For each of 6 crystals of space group P2_13 that contain silicon, we calculated the maximum zone-centre phonon frequency without LO shift and volume per atom with SevenNet-0, using SevenNet.

| crystal | max. phonon at Γ, no LO shift (cm⁻¹) | volume per atom (Å³) |
|---|---|---|
| CoSi | 420 | 10.895 |
| FeSi | 397 | 10.999 |
| RuSi | 304 | 12.958 |
| IrSi | 281 | 13.695 |
| PtSi | 260 | 15.143 |
| PdSi | 237 | 14.437 |

- In this set, a higher maximum zone-centre phonon frequency without LO shift generally comes with a smaller volume per atom, although the relation is not strict.
- The rule does not hold for every pair. Although PtSi has the higher maximum zone-centre phonon frequency without LO shift (260 cm⁻¹, compared with 237 cm⁻¹ for PdSi), its volume per atom of 15.143 Å³ is larger than the 14.437 Å³ of PdSi.
- CoSi and PtSi mark the lower and upper limits of the volume per atom, with 10.895 Å³ and 15.143 Å³ respectively.